For 7 crystals of the CdI2 type, we calculated the minimum direct gaps with PBE, using FLEUR. The results are collected in the table below. We did not relax the structures with the same method: that step was done with PBE+D3(BJ). No calculation was needed for the mean atomic mass, which is given by the formula.

| crystal | minimum direct gap (eV) | mean atomic mass (u) |
|---|---|---|
| HfSe2 | 1.361 | 112 |
| MgCl2 | 5.570 | 32 |
| BaCl2 | 5.032 | 69 |
| ZrS2 | 1.408 | 52 |
| HfO2 | 4.903 | 70 |
| HfS2 | 1.784 | 81 |
| SnSe2 | 0.817 | 92 |

In most cases, the crystal with the higher mean atomic mass has the smaller minimum direct gap. An example that does not fit is HfO2, whose mean atomic mass (70 u) is higher than that of ZrS2 (52 u), although its minimum direct gap (4.903 eV) is larger than that of ZrS2 (1.408 eV). Down one group (HfO2 4.903 eV, HfS2 1.784 eV, HfSe2 1.361 eV), the minimum direct gap decreases without exception. MgCl2 has the largest minimum direct gap in the table, 5.570 eV, and SnSe2 the smallest, 0.817 eV.